### Computed volume per atom, minimum direct gap and effective hole mass for crystals of three elements

The table lists the volume per atom, minimum direct gap and effective hole mass of 10 crystals of three elements, as calculated with PBEsol in GPAW.

\begin{tabular}{lrrrr}
\hline
crystal & structure & volume per atom (Å³) & minimum direct gap (eV) & hole mass (mₑ) \\
\hline
CdHg2Te3 & C2 & 29.90 & 0.573 & 0.497 \\
KZnP & P-6m2 & 23.79 & 0.941 & 0.243 \\
CdPbSe2 & Pmn2\_1 & 26.18 & 0.954 & 0.350 \\
CdPbS2 & R-3m & 22.44 & 1.025 & 0.475 \\
In2HgS4 & I-4 & 25.20 & 1.069 & 0.324 \\
Al3As2P & Cc & 22.11 & 1.562 & 0.272 \\
ZnGa2S4 & I-4 & 20.61 & 2.251 & 0.427 \\
CsLuS2 & R-3m & 26.79 & 2.561 & 0.480 \\
TlPbCl3 & Pnma & 28.29 & 2.848 & 0.806 \\
Cs5RbI6 & P-3m1 & 54.62 & 3.872 & 1.175 \\
\hline
\end{tabular}

In general, the effective hole mass is larger where the volume per atom is larger. An exception is seen for KZnP and ZnGa2S4: KZnP has the larger volume per atom of the two (23.79 Å³ against 20.61 Å³), yet its effective hole mass is smaller (0.243 mₑ against 0.427 mₑ). Another exception is found for CdPbSe2 and CdPbS2. Although CdPbSe2 has the larger volume per atom (26.18 Å³ against 22.44 Å³), its effective hole mass of 0.350 mₑ is smaller than that of CdPbS2 (0.475 mₑ). Cs5RbI6 shows the largest volume per atom of the table and ZnGa2S4 the smallest.